## The ionisation energy, electron affinity and band gap of films with (001) faces from calculations

In this section we compare 8 films with (001) faces. With LDA in SIESTA 5.4.2, we calculate their ionisation energy, electron affinity and band gap, which the table lists.

```
crystal,crystal structure,film,ionisation energy (eV),electron affinity (eV),band gap (eV)
Sc2AlN3(001),Cmcm,6.5 Å,3.709,3.1,0.6
Ge(001),diamond,"8.5 Å, H-capped",4.834,3.6,1.2
Si(001),diamond,"10.9 Å, H-capped",5.077,4.0,1.1
Sn(001),diamond,"6.5 Å, H-capped",5.128,3.9,1.2
NaCl(001),rock salt,5.6 Å,6.784,1.4,5.4
ZnF2(001),rutile,6.3 Å,8.114,3.9,4.2
SiO2(001),P4_12_12,6.9 Å,8.235,4.6,3.7
Li2TiF6(001),P4_2/mnm,13.4 Å,8.275,3.6,4.6
```

At 5.4 eV, the band gap of NaCl(001) is the largest band gap in the table. The smallest band gap belongs to Sc2AlN3(001), with 0.6 eV. Crystals with a higher ionisation energy tend to have a larger band gap as well. The trend breaks for SiO2(001) and NaCl(001). Although the ionisation energy of SiO2(001) is higher (8.235 eV, compared with 6.784 eV for NaCl(001)), the band gap of SiO2(001) is smaller (3.7 eV, compared with 5.4 eV).